Films with (11-20) faces that contain germanium, electron affinity, minimum direct gap and ionisation energy

Below are electron affinity, minimum direct gap and ionisation energy of 14 films with (11-20) faces that contain germanium, calculated with LDA using VASP. All structures had been relaxed with PBEsol before these runs.

| crystal | crystal structure | film | electron affinity (eV) | minimum direct gap (eV) | ionisation energy (eV) |
|---|---|---|---|---|---|
| GeTe(11-20) | R3m | 16.6 Å | 4.330 | 0.598 | 4.88 |
| Si3Ge2C(11-20) | P3m1 | 3.6 Å | 4.590 | 0.701 | 5.12 |
| GeSn(11-20) | R-3m | 4.3 Å, H-capped | 3.688 | 1.711 | 5.08 |
| SiGe(11-20) | R-3m | 5.9 Å, H-capped | 3.427 | 1.402 | 4.83 |
| GeSnPbC(11-20) | P3m1 | 8.1 Å | 4.344 | 0.481 | 4.71 |
| GeSnSeS(11-20) | R3m | 8.0 Å | 4.197 | 0.785 | 4.91 |
| ZnGeN2(11-20) | R3m | 8.0 Å | 5.331 | 0.461 | 5.78 |
| Si2GeSn(11-20) | P3m1 | 8.1 Å, H-capped | 3.524 | 1.539 | 4.80 |
| MgGeSe3(11-20) | R3c | 13.2 Å | 5.600 | 0.520 | 6.11 |
| SiGe2Sn(11-20) | R3m | 6.2 Å, H-capped | 3.630 | 1.362 | 4.81 |
| GeSe(11-20) | R3m | 21.5 Å | 4.481 | 0.410 | 4.88 |
| Ge(11-20) | P6_3/mmc | 10.0 Å, H-capped | 3.576 | 1.170 | 4.59 |
| Ge3TeSeS(11-20) | P3m1 | 5.9 Å | 4.395 | 0.557 | 4.87 |
| GeSnTeS(11-20) | R3m | 4.2 Å | 4.072 | 1.204 | 5.02 |

The electron affinity ranges from 3.427 eV for SiGe(11-20) to 5.600 eV for MgGeSe3(11-20). Where the electron affinity is larger, the minimum direct gap is mostly smaller. Si3Ge2C(11-20) breaks the pattern relative to GeSnPbC(11-20), with a larger electron affinity (4.590 eV vs 4.344 eV) but a larger minimum direct gap (0.701 eV vs 0.481 eV). The 4 crystals that contain selenium have a mean electron affinity of 4.668 eV, the others 4.051 eV.